Below are electron affinity, minimum direct gap and ionisation energy of 8 sheets that contain chlorine. We calculated them with GPAW at the r2SCAN+D3(BJ) level. The crystal structures were relaxed beforehand with PBE+D3(BJ).

| crystal | form | electron affinity (eV) | minimum direct gap (eV) | ionisation energy (eV) |
|---|---|---|---|---|
| Al2PCl | single layer | 5.35 | 2.150 | 6.3 |
| CdCl2 | 4 layers | 4.13 | 4.247 | 8.3 |
| ZnCdCl4 | 3 layers | 3.69 | 4.494 | 8.2 |
| CaCdCl4 | 2 layers | 3.81 | 4.630 | 8.4 |
| ZnCl2 | 2 layers | 3.35 | 4.692 | 8.0 |
| MgZnCl4 | 2 layers | 3.09 | 5.261 | 8.3 |
| Mg2ZnCl6 | single layer | 2.65 | 5.857 | 8.5 |
| CaCl2 | parallel, Cl over Cl | 2.26 | 6.493 | 8.5 |

Crystals with a larger minimum direct gap mostly have a higher ionisation energy as well. An example against the trend: ZnCl2 has a minimum direct gap of 4.692 eV, CdCl2 one of 4.247 eV. The ionisation energy of ZnCl2 is 8.0 eV, which is lower than 8.3 eV for CdCl2.